Density of states near the Fermi level and distance to the site's neighbours of point defects in crystals that contain selenium

Let's look at 10 point defects in crystals that contain selenium. We use VASP with PBEsol to calculate their density of states near the Fermi level and distance to the site's neighbours, and the table sums them up.

| crystal | crystal structure | defect | DOS within 0.4 eV of the Fermi level (states/eV per atom) | mean distance to neighbours (Å) |
|---|---|---|---|---|
| HfSnSe2S2 | – | 25% Sb, sheet | 0.147 | 2.66 |
| PtSe2 | – | 7.14% P, sheet | 0.180 | 2.33 |
| Ta2PdSe6 | – | 16.7% Cl, sheet | 0.283 | 2.65 |
| GeSb2Te2Se2 | R-3m | P-doped, cell of 28 atoms | 0.329 | 2.82 |
| PtSeS | – | 12.5% As, sheet | 0.338 | 2.45 |
| Cu3AsSe4 | I-42m | Zn-doped, cell of 32 atoms | 0.388 | 2.44 |
| InAgSe2 | R-3m | Zn-doped, cell of 28 atoms | 0.401 | 2.68 |
| NbWSeS3 | – | 16.7% Cl, sheet | 0.427 | 2.49 |
| CuSe2 | Pa-3 | 6.25% S | 0.559 | 2.39 |
| PdSe2 | Pa-3 | Cu-doped, cell of 24 atoms | 0.561 | 2.55 |

The distance to the site's neighbours runs from 2.33 Å for PtSe2 with 7.14% P up to 2.82 Å for P-doped GeSb2Te2Se2. In this table, distance to the site's neighbours and density of states near the Fermi level don't track each other in any clear way.